### Debye temperature, density and bulk modulus for crystals of space group C2/m

For this exercise, 10 crystals of space group C2/m were calculated with MACE-MPA-0 in MACE, and the table gives their Debye temperature, density and bulk modulus.

| crystal | elastic Debye temperature (K) | density (g/cm³) | bulk modulus (GPa) |
|---|---|---|---|
| Sr4CoCuN4 | 311.82 | 4.83 | 62.2 |
| Mn4CdO8 | 361.93 | 4.44 | 93.8 |
| MgNb2O6 | 446.57 | 4.35 | 100.8 |
| La5YTa2O14 | 416.05 | 6.90 | 126.5 |
| FeAu3 | 181.37 | 16.01 | 130.9 |
| CoCu5 | 363.17 | 8.81 | 137.8 |
| La2AlNiO6 | 395.20 | 6.59 | 146.6 |
| ZrHf2VO8 | 504.05 | 8.15 | 241.3 |
| Zr4HfN5 | 565.30 | 8.40 | 254.8 |
| Hf5NbC6 | 589.05 | 11.85 | 292.8 |

- Of the crystals in the table, FeAu3 has the highest density, 16.01 g/cm³, and MgNb2O6 the lowest, 4.35 g/cm³.
- Crystals with a higher density mostly have a higher bulk modulus as well.
- Check FeAu3 and ZrHf2VO8 for yourself. FeAu3 has the higher density (16.01 g/cm³, against 8.15 g/cm³ for ZrHf2VO8), yet its bulk modulus (130.9 GPa) is lower than that of ZrHf2VO8 (241.3 GPa).
- Comparing Sr4CoCuN4 with MgNb2O6 gives a further exception. With a density of 4.83 g/cm³, Sr4CoCuN4 lies above MgNb2O6 at 4.35 g/cm³, so Sr4CoCuN4 has the higher density. Even so, its bulk modulus of 62.2 GPa is lower than the 100.8 GPa found for MgNb2O6.
- If we separate the 5 crystals that contain oxygen from the rest, the mean density is 6.09 g/cm³ for the first group and 9.98 g/cm³ for the second.